Calculated Fermi velocity, lattice parameter a, density and product of resistivity and mean free path of crystals of the CdI2 type

Here we look at 9 crystals of the CdI2 type. Their Fermi velocity, lattice parameter a, density and product of resistivity and mean free path were calculated with PBE, using VASP 6.6.1, and are collected in the table.

```json
[
  {"crystal": "In2Cu", "mean Fermi velocity (×10⁵ m/s)": 10.960, "a (Å)": 3.38, "density (g/cm³)": 7.6, "resistivity × mean free path (×10⁻¹⁶ Ω m²)": 9.428},
  {"crystal": "Ga2Cu", "mean Fermi velocity (×10⁵ m/s)": 10.457, "a (Å)": 2.99, "density (g/cm³)": 7.2, "resistivity × mean free path (×10⁻¹⁶ Ω m²)": 8.447},
  {"crystal": "Sn2O", "mean Fermi velocity (×10⁵ m/s)": 8.849, "a (Å)": 3.27, "density (g/cm³)": 7.1, "resistivity × mean free path (×10⁻¹⁶ Ω m²)": 8.945},
  {"crystal": "SrSi2", "mean Fermi velocity (×10⁵ m/s)": 6.129, "a (Å)": 3.99, "density (g/cm³)": 3.4, "resistivity × mean free path (×10⁻¹⁶ Ω m²)": 35.505},
  {"crystal": "LiSi2", "mean Fermi velocity (×10⁵ m/s)": 5.536, "a (Å)": 3.81, "density (g/cm³)": 1.9, "resistivity × mean free path (×10⁻¹⁶ Ω m²)": 15.277},
  {"crystal": "IrTe2", "mean Fermi velocity (×10⁵ m/s)": 5.258, "a (Å)": 3.98, "density (g/cm³)": 9.8, "resistivity × mean free path (×10⁻¹⁶ Ω m²)": 13.680},
  {"crystal": "TiTe2", "mean Fermi velocity (×10⁵ m/s)": 3.966, "a (Å)": 3.77, "density (g/cm³)": 6.0, "resistivity × mean free path (×10⁻¹⁶ Ω m²)": 25.420},
  {"crystal": "Pt2O", "mean Fermi velocity (×10⁵ m/s)": 2.968, "a (Å)": 3.47, "density (g/cm³)": 16.5, "resistivity × mean free path (×10⁻¹⁶ Ω m²)": 51.766},
  {"crystal": "Sc2C", "mean Fermi velocity (×10⁵ m/s)": 2.082, "a (Å)": 3.33, "density (g/cm³)": 3.1, "resistivity × mean free path (×10⁻¹⁶ Ω m²)": 16.179}
]
```

In this set, no crystal has a product of resistivity and mean free path above that of Pt2O (51.766 ×10⁻¹⁶ Ω m²), and none has one below that of Ga2Cu (8.447 ×10⁻¹⁶ Ω m²). On the whole, the Fermi velocity decreases as the product of resistivity and mean free path increases. A case that runs against it is SrSi2, whose product of resistivity and mean free path of 35.505 ×10⁻¹⁶ Ω m² exceeds the 13.680 ×10⁻¹⁶ Ω m² of IrTe2, while its Fermi velocity of 6.129 ×10⁵ m/s is higher than the value for IrTe2, 5.258 ×10⁵ m/s.